### Minimum direct gap and effective hole mass of crystals of space group I-42d

The table below lists the minimum direct gap and effective hole mass of 8 crystals of space group I-42d, all calculated with PBE in GPAW. The atomic positions and cell shapes come from an earlier relaxation with PBEsol.

| crystal | minimum direct gap (eV) | hole mass (mₑ) |
|---|---|---|
| ZnSiAs2 | 1.2 | 0.15 |
| CdGeP2 | 0.9 | 0.16 |
| ZnGeP2 | 1.4 | 0.19 |
| ZnSiP2 | 1.3 | 0.27 |
| MgGeP2 | 1.4 | 0.28 |
| RbInS2 | 2.0 | 0.80 |
| ScInN2 | 2.4 | 1.66 |
| SiO2 | 6.7 | 3.27 |

The effective hole mass ranges from 0.15 mₑ for ZnSiAs2 up to 3.27 mₑ for SiO2. There is a tendency for the effective hole mass and the minimum direct gap to rise together: crystals with a larger effective hole mass usually have a larger minimum direct gap.

CdGeP2 and ZnSiAs2 go against the tendency. Although the effective hole mass of CdGeP2 is larger (0.16 mₑ versus 0.15 mₑ), its minimum direct gap is smaller than that of ZnSiAs2 (0.9 eV versus 1.2 eV). The 4 crystals that contain phosphorus have a mean effective hole mass of 0.23 mₑ, the others one of 1.47 mₑ.